# Calculated minimum direct gaps of crystals of space group Pnma

Calculations with AM05 in Quantum ESPRESSO 7.5 gave the minimum direct gaps of 6 crystals of space group Pnma. The table below shows the results. All structures were first relaxed with PBEsol. The values were then calculated on these structures. The mean atomic mass depends only on the formula. The calculations do not affect it.

```
crystal  minimum direct gap (eV)  mean atomic mass (u)
HfPbO3                      2.64                    87
TaCuS3                      0.35                    68
BiF3                        5.20                    66
LaScO3                      4.03                    46
SbF3                        4.91                    45
AlHO2                       5.97                    15
```

The minimum direct gap ranges from 0.35 eV for TaCuS3 to 5.97 eV for AlHO2. Most crystals with a larger minimum direct gap show a lower mean atomic mass. HfPbO3 goes against this tendency when set beside TaCuS3. Its minimum direct gap is larger (2.64 eV against 0.35 eV). Its mean atomic mass is higher (87 u against 68 u).